## Crystals that contain aluminium: band gap, reflectance at 589 nm and refractive index at 193 nm

We calculated the band gap, reflectance at 589 nm and refractive index at 193 nm of 9 crystals that contain aluminium. The method was PBEsol, and the program was GPAW 26.7.0. The mean atomic mass in the table comes from the formula alone. No calculation was needed for it.

```
crystal            structure  mean atomic mass (u)  band gap (eV)  reflectance at 589 nm (%)  refractive index at 193 nm
Lu3AlN                 Pm-3m                 113.2           0.00                      58.04                       1.433
AlGaSbAs                Pmm2                  73.3           0.15                      40.56                       0.839
AlGa2Ag3S6              P31c                  56.9           0.96                      34.74                       2.285
AlGa2Ag3S6              P31m                  56.9           0.94                      34.69                       2.267
AlGaAu2Se4               I-4                 100.8           0.00                      34.29                       2.080
AlAgTe2                 Amm2                  97.5           0.00                      31.54                       1.261
AlCuSe2             P6_3/mmc                  62.1           0.87                      30.56                       1.931
AlAgSe2                 Amm2                  73.2           0.00                      26.47                       1.837
LaAlO3      cubic perovskite                  42.8           3.42                      15.02                       2.554
```

Mean atomic mass and refractive index at 193 nm tend to move in opposite directions. Where the mean atomic mass is higher, the refractive index at 193 nm is usually lower. The trend does not hold for Lu3AlN and AlGaSbAs. Lu3AlN has a higher mean atomic mass than AlGaSbAs (113.2 u and 73.3 u). Its refractive index at 193 nm of 1.433 is still higher than the 0.839 of AlGaSbAs. AlGaAu2Se4 and AlAgSe2 likewise depart from the tendency. Of the two, AlGaAu2Se4 has the higher mean atomic mass (100.8 u against 73.2 u). Its refractive index at 193 nm (2.080) is still higher than that of AlAgSe2 (1.837).